The density and mean nearest-neighbour distance of crystals of two elements from calculation

Using LAMMPS and EAM, we determined the density and mean nearest-neighbour distance of 9 crystals of two elements. The table summarizes these results. Unlike the other columns, the mean atomic mass was derived from the formula rather than calculated.

```
crystal,density (g/cm³),mean nearest-neighbour distance (Å),mean atomic mass (u)
Al4Ni (I4/m),3.9,2.677,33
Fe3Ni (C2/m),8.1,2.526,57
Fe3Co2 (P4/mmm),8.3,2.457,57
FeCo5 (P-3m1),8.7,2.510,58
CoCu3 (P4/mmm),8.9,2.531,62
WMo (P2/m),14.7,2.733,140
TiW3 (Cmmm),15.3,2.732,150
AuPd (I4/mmm),15.9,2.797,152
W2Mo (C2/m),16.2,2.739,155
```

- A higher mean atomic mass was, as a rule, accompanied by a larger mean nearest-neighbour distance.
- The tendency did not hold for FeCo5 compared with Al4Ni: with a higher mean atomic mass (58 u against 33 u), FeCo5 had a smaller mean nearest-neighbour distance, 2.510 Å against 2.677 Å.
- Of the crystals listed, AuPd had the largest mean nearest-neighbour distance (2.797 Å) and Fe3Co2 the smallest (2.457 Å).